## Calculated electron affinity, band gap, surface energy and mean nearest-neighbour distance of films that contain antimony

For 11 films that contain antimony, the table gives the electron affinity, band gap, surface energy and mean nearest-neighbour distance as calculated with r2SCAN in VASP.

| crystal | crystal structure | film | electron affinity (eV) | band gap (eV) | surface energy (J/m²) | mean nearest-neighbour distance (Å) |
|---|---|---|---|---|---|---|
| KCdSb(100) | P4/nmm | 4.8 Å | 2.07 | 0.90 | 0.35 | 3.0530 |
| Sb2O3(001) | Pccn | 8.1 Å | 3.42 | 2.31 | 0.80 | 1.9907 |
| Al3SbPN(010) | Cm | 3.6 Å | 3.63 | 2.15 | 0.47 | 2.0240 |
| CdSb(010) | Pbca | 12.4 Å | 3.88 | 0.74 | 0.39 | 2.8073 |
| AlGa4Sb5(100) | Imm2 | 8.8 Å | 3.93 | 0.89 | 0.59 | 2.6459 |
| InAlSb2(11-20) | R3m | 11.2 Å | 4.07 | 0.85 | 0.52 | 2.7052 |
| In3Sb2As(010) | Imm2 | 20.3 Å | 4.39 | 0.40 | 0.45 | 2.7127 |
| AlIn2Sb2As(010) | Imm2 | 6.6 Å | 4.44 | 0.52 | 0.54 | 2.6707 |
| B3SbAs2(11-20) | P3m1 | 7.0 Å | 4.64 | 0.58 | 1.29 | 2.0663 |
| AlSb(110) | zinc blende | 6.5 Å | 4.87 | 0.29 | 0.69 | 2.6661 |
| Al4SbAs3(010) | Cm | 6.2 Å | 4.97 | 0.51 | 0.81 | 2.4658 |

The band gap ranges from 0.29 eV for AlSb(110) to 2.31 eV for Sb2O3(001). Most crystals that have a larger band gap show a smaller electron affinity. The tendency does not hold for B3SbAs2(11-20) and In3Sb2As(010). With 0.58 eV against 0.40 eV, B3SbAs2(11-20) has the larger band gap, yet its electron affinity (4.64 eV) is larger than that of In3Sb2As(010) (4.39 eV). Compare KCdSb(100) and AlGa4Sb5(100): almost equal in band gap (0.90 eV, 0.89 eV), they part clearly in electron affinity (2.07 eV, 3.93 eV). On average, the band gap comes to 0.50 eV for the 4 crystals that contain arsenic and to 1.16 eV for the rest.